## Calculated lattice parameter a and band gap for crystals of space group I-42d that contain selenium

Calculations with LDA in GPAW 26.7.0 gave the lattice parameter a and band gap for 12 crystals of space group I-42d that contain selenium, which are tabulated below.

| crystal | a (Å) | band gap (eV) |
|---|---|---|
| AlCuSe2 | 5.51 | 1.01 |
| LiTlSe2 | 5.88 | 0.85 |
| Mg2SeS | 5.73 | 2.88 |
| MgCdSe2 | 5.92 | 1.47 |
| InCuSe2 | 5.70 | 0.00 |
| CuBSe2 | 5.19 | 1.34 |
| LiGaSe2 | 5.77 | 2.13 |
| GaCuSe2 | 5.52 | 0.16 |
| Al2GeSe | 5.68 | 1.11 |
| SiSe2 | 5.66 | 2.08 |
| TlCuSe2 | 5.77 | 0.00 |
| GaAgSe2 | 5.84 | 0.16 |

The band gap and the lattice parameter a did not follow each other in any evident way. Grouping the crystals showed a mean lattice parameter a of 5.54 Å for the 5 that contain copper, against 5.78 Å for all others. Calculations with LDA generally give band gaps below the measured ones.